Below are 8 crystals of three elements with their bulk modulus, density and mean nearest-neighbour distance, calculated with PBEsol using VASP.

| crystal | structure | bulk modulus (GPa) | density (g/cm³) | mean nearest-neighbour distance (Å) |
|---|---|---|---|---|
| K4HCl3 | Pm-3m | 18 | 1.87 | 3.08 |
| Ba3SnO | Pm-3m | 42 | 5.80 | 2.92 |
| In2AsP | P4/nmm | 76 | 6.48 | 2.72 |
| MgNiSb | half-Heusler | 93 | 6.25 | 2.60 |
| Nb2SiAs | P6_3/mmc | 164 | 7.00 | 2.53 |
| NaTaN2 | R-3m | 143 | 8.15 | 2.20 |
| ZrTi3N2 | Amm2 | 207 | 5.61 | 2.10 |
| Ca2ZnN2 | I4/mmm | 88 | 3.67 | 2.04 |

By mean nearest-neighbour distance, K4HCl3 comes out on top with 3.08 Å and Ca2ZnN2 at the bottom with 2.04 Å. On the whole, the mean nearest-neighbour distance drops as the bulk modulus rises, though not in every case. Compare Nb2SiAs and Ca2ZnN2. The bulk modulus is 164 GPa for Nb2SiAs and 88 GPa for Ca2ZnN2, so Nb2SiAs has the higher bulk modulus. Still, its mean nearest-neighbour distance of 2.53 Å is larger than the 2.04 Å of Ca2ZnN2.